### Calculated density and Fermi velocity of crystals that contain zirconium

For 9 crystals that contain zirconium, the density and Fermi velocity listed here were obtained from calculations with PBEsol, carried out in GPAW.

```
crystal   structure  density (g/cm³)  mean Fermi velocity (×10⁵ m/s)
ZrNbNi2          Pm            8.276                           1.898
Zr3Cd    Cu3Au type            7.608                           2.837
Zr3Ag    Cu3Au type            7.764                           2.845
ZrVSiC       P4/mmm            5.522                           3.151
Zr2CuPt      P4/mmm           10.494                           3.756
ZrNbPt2        Amm2           13.891                           3.875
ZrNbSi2        Pmmm            6.071                           5.156
MgZrAs2        R-3m            5.430                           6.264
ZrMoC2       P4/mmm            7.789                           6.316
```

The Fermi velocity and the density do not appear to be related in any systematic way here. The density ranges from 5.430 g/cm³ for MgZrAs2 to 13.891 g/cm³ for ZrNbPt2.